Crystals of the Cu3Au type and their mean nearest-neighbour distance, density and Fermi velocity

We look at the mean nearest-neighbour distance, density and Fermi velocity of 7 crystals of the Cu3Au type. The numbers are calculated, not measured. The method is PBE+SOC, and the program is VASP 6.6.1. The mean atomic mass follows from the formula, not from the calculations.

| crystal | mean atomic mass (u) | mean nearest-neighbour distance (Å) | density (g/cm³) | mean Fermi velocity (×10⁵ m/s) |
|---|---|---|---|---|
| InAu3 | 176.43 | 2.9848 | 15.6 | 11.39 |
| Ta3Ag | 162.68 | 2.9410 | 15.0 | 3.48 |
| InAg3 | 109.61 | 2.9929 | 9.6 | 12.17 |
| Nb3Ag | 96.65 | 2.9463 | 8.9 | 3.59 |
| InCu3 | 76.36 | 2.7332 | 8.8 | 11.41 |
| Al3In | 48.94 | 3.0059 | 4.2 | 12.18 |
| Al3Ni | 34.91 | 2.7200 | 4.1 | 6.96 |

Of all crystals in the table, InAu3 has the highest density, at 15.6 g/cm³. The lowest density belongs to Al3Ni, at 4.1 g/cm³. In this table, the mean atomic mass and the density give the same ranking without exception. The series InCu3 8.8 g/cm³, InAg3 9.6 g/cm³, InAu3 15.6 g/cm³ replaces one element by the next one down its group. The density goes up every time.